Computed minimum direct gap and ionisation energy of films with (100) faces

This page collects the minimum direct gap and ionisation energy of 13 films with (100) faces, as calculated with LDA in SIESTA 5.4.2. For the structures, we used geometries relaxed with PBE.

| crystal | crystal structure | film | minimum direct gap (eV) | ionisation energy (eV) |
|---|---|---|---|---|
| SiGe2Sn(100) | C2/m | 6.8 Å, H-capped | 0.154 | 4.5 |
| AlIn2Sb3(100) | I-4m2 | 6.9 Å | 0.624 | 4.8 |
| Si5Ge(100) | Imm2 | 7.8 Å, H-capped | 1.129 | 4.8 |
| In5Sb2As3(100) | Imm2 | 4.5 Å | 1.464 | 5.1 |
| AlIn2N3(100) | Cmc2_1 | 15.4 Å | 0.815 | 5.4 |
| NaAg4Br5(100) | C2/m | 6.0 Å | 1.213 | 6.0 |
| In2O3(100) | C2/m | 6.4 Å | 0.897 | 6.7 |
| AlInO3(100) | C2/m | 19.2 Å | 2.243 | 7.0 |
| SnO2(100) | P4_2/nmc | 14.4 Å | 0.395 | 7.0 |
| AlGaO3(100) | C2/m | 5.9 Å | 2.825 | 7.2 |
| TiWO5(100) | Pmn2_1 | 5.7 Å | 2.352 | 7.3 |
| Al2O3(100) | C2/m | 5.8 Å | 4.157 | 7.4 |
| ZrO2(100) | Pca2_1 | 5.3 Å | 3.588 | 7.5 |

Al2O3(100) has the largest minimum direct gap in the table, at 4.157 eV, while SiGe2Sn(100) has the smallest minimum direct gap, at 0.154 eV. A larger minimum direct gap tends to go with a higher ionisation energy, although not in every case. This does not hold for In5Sb2As3(100) and SnO2(100). The minimum direct gap of In5Sb2As3(100) is larger (1.464 eV against 0.395 eV), but its ionisation energy of 5.1 eV is lower than the 7.0 eV of SnO2(100). The mean minimum direct gap is 2.351 eV for the 7 crystals that contain oxygen and 0.900 eV for all the others.